# Crystals that contain silver compared by static permittivity and mean nearest-neighbour distance

The table below lists the static permittivity and mean nearest-neighbour distance of 6 crystals that contain silver, all calculated with r2SCAN in the unnamed plane-wave code.

| crystal | structure | static relative permittivity | mean nearest-neighbour distance (Å) |
|---|---|---|---|
| AgCl | zinc blende | 6.12 | 2.5927 |
| AlAgSiS4 | I-4 | 7.36 | 2.2121 |
| AlAgSiSe4 | I-4 | 8.52 | 2.3609 |
| AlAgSiTe4 | I-4 | 10.23 | 2.5912 |
| Zn2AlAgTe4 | I-42m | 10.26 | 2.6559 |
| AgPN2 | I-42d | 11.15 | 1.8309 |

The static permittivity is highest for AgPN2, at 11.15, and lowest for AgCl, at 6.12. We looked for a link between the static permittivity and the mean nearest-neighbour distance in this table and found none that is clear. In the series AlAgSiS4 7.36, AlAgSiSe4 8.52, AlAgSiTe4 10.23, one element moves down its group of the periodic table, and the static permittivity rises at each step.

A calculation like this cannot show that a crystal can be made, and some of the crystals listed have so far existed only on paper.